Listed here are the formation energy and shear modulus of 7 crystals that contain cadmium. All values were obtained from PET-OMat-S calculations run in UPET.

| crystal | formation energy (eV/atom) | shear modulus (GPa) |
|---|---|---|
| ScAlCdTe2S2 (C2) | -0.888 | 11.7 |
| Mg2ZnCdS4 (Pm) | -1.064 | 21.4 |
| ScCd2 (I4_1/amd) | -0.192 | 18.6 |
| Zn3Cd5SeS7 (P3m1) | -0.668 | 20.6 |
| Cd2Hg2TeS3 (P3m1) | -0.322 | 14.0 |
| ZnCd7Te4Se2S2 (Pm) | -0.526 | 15.3 |
| Y4CdAs4S (R3m) | -0.950 | 6.2 |

Of all entries, Mg2ZnCdS4 has the highest shear modulus, at 21.4 GPa, while Y4CdAs4S has the lowest shear modulus, at 6.2 GPa. Within this table, shear modulus cannot be predicted from formation energy in any evident way. The 3 crystals that contain zinc have a mean shear modulus of 19.1 GPa. For the remaining crystals it is 12.6 GPa.